None of the numbers below were measured. The density of states near the Fermi level, surface energy and mean nearest-neighbour distance of these 6 films with (101) faces were calculated with PBEsol in the unnamed plane-wave code.

```
crystal	crystal structure	film	DOS within 0.2 eV of the Fermi level (states/eV per atom)	surface energy (J/m²)	mean nearest-neighbour distance (Å)
Cu2PS4(101)	I-42m	13.8 Å	0.869	0.312	2.103
BaCo2As2(101)	I4/mmm	11.0 Å	0.821	1.081	2.445
FeBi2(101)	I4/mcm	4.4 Å	0.936	0.597	2.563
TlNi2S2(101)	I4/mmm	7.1 Å	0.956	0.498	2.290
Ti2Pd(101)	I4/mmm	5.9 Å	1.341	2.236	2.658
Zr2Fe(101)	I4/mcm	6.3 Å	1.330	2.034	2.484
```

Of all the crystals here, Ti2Pd(101) has the highest surface energy (2.236 J/m²) and Cu2PS4(101) the lowest (0.312 J/m²). The surface energy generally follows the mean nearest-neighbour distance. Crystals with a larger mean nearest-neighbour distance mostly show a higher surface energy, even if not all of them do. Compare FeBi2(101) with BaCo2As2(101). FeBi2(101) has a larger mean nearest-neighbour distance, 2.563 Å against 2.445 Å, and still its surface energy, at 0.597 J/m², is lower than that of BaCo2As2(101), at 1.081 J/m².